Point defects in crystals that contain oxygen: maximum atomic spin moment and gap between filled and empty levels

We calculated maximum atomic spin moment and gap between filled and empty levels for 6 point defects in crystals that contain oxygen. The runs used r2SCANh in the unnamed code. Results are in the table. The crystal structures were relaxed beforehand with PBE.

```
crystal     crystal structure                                      defect  max. spin moment of an atom (μB)  gap between filled and empty levels (eV)
Li2MgMn3O8               R-3m         Li-on-Mn antisite, cell of 28 atoms                              2.64                                      0.48
Li2PNO6                   R32                                    7.14% Pt                              0.87                                      0.00
CdSO4                  Pmn2_1                  Cu-doped, cell of 24 atoms                              0.77                                      2.35
TiO2                     C2/m  Ti vacancy (6-fold site), cell of 35 atoms                              0.76                                      1.31
MgZnO2                  P-4m2                  Cu-doped, cell of 32 atoms                              0.65                                      0.00
NaNbO3                    R3c                   N-doped, cell of 30 atoms                              0.61                                      0.94
```

There is no clear trend between the gap between filled and empty levels and the maximum atomic spin moment here. The maximum atomic spin moment of the Li-on-Mn antisite in Li2MgMn3O8 is the largest in the set (2.64 μB). The maximum atomic spin moment of N-doped NaNbO3 is the smallest (0.61 μB).